# A table of mean nearest-neighbour distance and bulk modulus for crystals of space group P2_1/c

The mean nearest-neighbour distance and bulk modulus in this table came from SevenNet-0+D3(BJ) calculations run in SevenNet 0.13.0, one for each of the 12 crystals of space group P2_1/c.

| crystal | mean nearest-neighbour distance (Å) | bulk modulus (GPa) |
|---|---|---|
| C5Br4 | 1.6175 | 9.73 |
| YScAl2O6 | 1.8402 | 144.67 |
| LaScAl2O6 | 1.8406 | 121.30 |
| ScAl2InO6 | 1.8410 | 147.74 |
| LuScAl2O6 | 1.8425 | 150.74 |
| ScAl2BiO6 | 1.8454 | 128.44 |
| MgNb2O6 | 1.9297 | 133.46 |
| YTaO4 | 2.0226 | 176.11 |
| CaLa2ZrO6 | 2.1673 | 127.36 |
| SrLa2ZrO6 | 2.1886 | 95.24 |
| La2ZrPbO6 | 2.2255 | 83.13 |
| P2Se3 | 2.3125 | 18.69 |

- For bulk modulus, the range ran from 9.73 GPa for C5Br4 up to 176.11 GPa for YTaO4.
- Between bulk modulus and mean nearest-neighbour distance we found no clear relation in this table.
- When we split the table, the 5 crystals that contain aluminium averaged a bulk modulus of 138.58 GPa and the rest one of 91.96 GPa.